Below are 6 crystals of space group Pm-3m that contain nitrogen with their shear modulus, band gap and elastic constant C12. The values come from calculations with LDA, run in GPAW. The mean atomic mass comes from the formula, not from the calculations.

| crystal | shear modulus (GPa) | band gap (eV) | C12 (GPa) | mean atomic mass (u) |
|---|---|---|---|---|
| Ca3PN | 60.0 | 0.634 | 23.2 | 33.0 |
| Ca3AsN | 58.9 | 0.571 | 24.3 | 41.8 |
| Ca3BiN | 54.7 | 0.274 | 28.1 | 68.6 |
| Ca3SbN | 56.8 | 0.286 | 28.3 | 51.2 |
| InBi3N4 | 71.0 | 0.000 | 84.3 | 99.7 |
| Sc3InN4 | 145.6 | 0.259 | 122.5 | 38.2 |

The elastic constant C12 is highest for Sc3InN4 (122.5 GPa) and lowest for Ca3PN (23.2 GPa). Crystals with a larger band gap mostly have a lower elastic constant C12.

The tendency does not hold for Ca3SbN and Ca3BiN. The band gap of Ca3SbN is larger (0.286 eV, against 0.274 eV for Ca3BiN). Its elastic constant C12 is higher (28.3 GPa, against 28.1 GPa). Consider Ca3PN 23.2 GPa, Ca3AsN 24.3 GPa, Ca3SbN 28.3 GPa, Ca3BiN 28.1 GPa. One element goes down a group from each crystal to the next. The elastic constant C12 does not change in one direction.